This section collects band gaps for 6 crystals that contain lead. The values are results of PBEsol calculations carried out with ABINIT. Structural relaxation had been done separately, with LDA, prior to the calculations reported here. The mean atomic mass requires no calculation of the crystal. It is obtained from the formula alone.

<table>
<tr><th>crystal</th><th>structure</th><th>band gap (eV)</th><th>mean atomic mass (u)</th></tr>
<tr><td>AlPb2BiO6</td><td>P4/mmm</td><td>0.000</td><td>74.6</td></tr>
<tr><td>TiNbPb2O6</td><td>P4/mmm</td><td>0.000</td><td>65.1</td></tr>
<tr><td>SiGePb2O8</td><td>C2/m</td><td>0.157</td><td>53.6</td></tr>
<tr><td>HgPbSeS</td><td>R3m</td><td>0.455</td><td>129.7</td></tr>
<tr><td>TaAlPb2O6</td><td>P4/mmm</td><td>1.403</td><td>71.8</td></tr>
<tr><td>PbTiO3</td><td>P4mm</td><td>1.596</td><td>60.6</td></tr>
</table>

The mean atomic mass does not follow the band gap in any evident way for this set of crystals. These calculations say nothing about whether all of the crystals can be made, and some of them have so far been described only on paper.